Calculated volume per atom and density for a set of crystals of space group P-4m2

This screening covered 10 crystals of space group P-4m2. Their volume per atom and density were computed with PBEsol in Quantum ESPRESSO 7.5 and are collected in the table. Keep in mind that the mean atomic mass is taken from the formula and is not an output of the calculations.

| crystal | mean atomic mass (u) | volume per atom (Å³) | density (g/cm³) |
|---|---|---|---|
| Ni3Pt3Pb2 | 147.0 | 15.108 | 16.153 |
| ZnCd2HgTe4 | 125.1 | 32.759 | 6.344 |
| ZnCd2HgSe4 | 100.8 | 26.814 | 6.244 |
| ZrHf2NbSe8 | 97.7 | 22.446 | 7.231 |
| In3CuAs2Se2 | 89.5 | 26.095 | 5.694 |
| ZnSnAs2 | 83.5 | 25.026 | 5.539 |
| ZnCd2HgS4 | 77.4 | 23.440 | 5.482 |
| MnCo3Ni3Pt | 75.4 | 11.205 | 11.168 |
| GaIn5P6 | 69.1 | 24.408 | 4.704 |
| CsZrCuN2 | 63.1 | 19.266 | 5.442 |

In this set, a higher density generally comes with a higher mean atomic mass, although the relation is not strict. MnCo3Ni3Pt goes against the trend when set beside ZnCd2HgSe4. Its density is higher, 11.168 g/cm³ against 6.244 g/cm³, while its mean atomic mass is lower, 75.4 u against 100.8 u.

Although its atoms are heavier, ZnCd2HgSe4 is the less dense of the two because they take up more room, 26.814 Å³ per atom against 11.205 Å³ for MnCo3Ni3Pt. The density ranges from 4.704 g/cm³ for GaIn5P6 to 16.153 g/cm³ for Ni3Pt3Pb2. The density grows steadily as we move down the group in ZnCd2HgS4 5.482 g/cm³, ZnCd2HgSe4 6.244 g/cm³, ZnCd2HgTe4 6.344 g/cm³. These results say nothing about whether each crystal can be made, and some of them exist only on paper.